### Calculated effective hole mass, net spin moment per atom and volume per atom for crystals that contain chromium

Here we look at 6 crystals that contain chromium. For each one, the table gives the effective hole mass, net spin moment per atom and volume per atom as calculated with PBEsol using VASP.

```
crystal              hole mass (mₑ)  net moment per atom (μB)  volume per atom (Å³)
MnCr2O4 (C2/m)                1.052                      0.14                 10.33
CaCr2O4 (spinel)              2.906                      0.86                 11.55
NaCrO2 (C2/m)                 2.313                      0.00                 10.00
Rb4CrS4 (P-43m)               2.611                      0.22                 30.92
Ca2CrCl2O2 (I4/mmm)           1.780                      0.57                 16.09
LiCrO2 (C2/m)                 2.187                      0.00                  8.47
```

Next, compare net spin moment per atom and volume per atom. In this table, a larger net spin moment per atom usually goes along with a larger volume per atom. Not every pair follows it. Compare CaCr2O4 and Rb4CrS4: the net spin moment per atom of CaCr2O4 is 0.86 μB, that of Rb4CrS4 is 0.22 μB, but for the volume per atom we find 11.55 Å³ for CaCr2O4 and 30.92 Å³ for Rb4CrS4, so the volume per atom of CaCr2O4 is smaller. Looking down the column, Rb4CrS4 has the largest volume per atom in the table (30.92 Å³), while LiCrO2 has the smallest (8.47 Å³).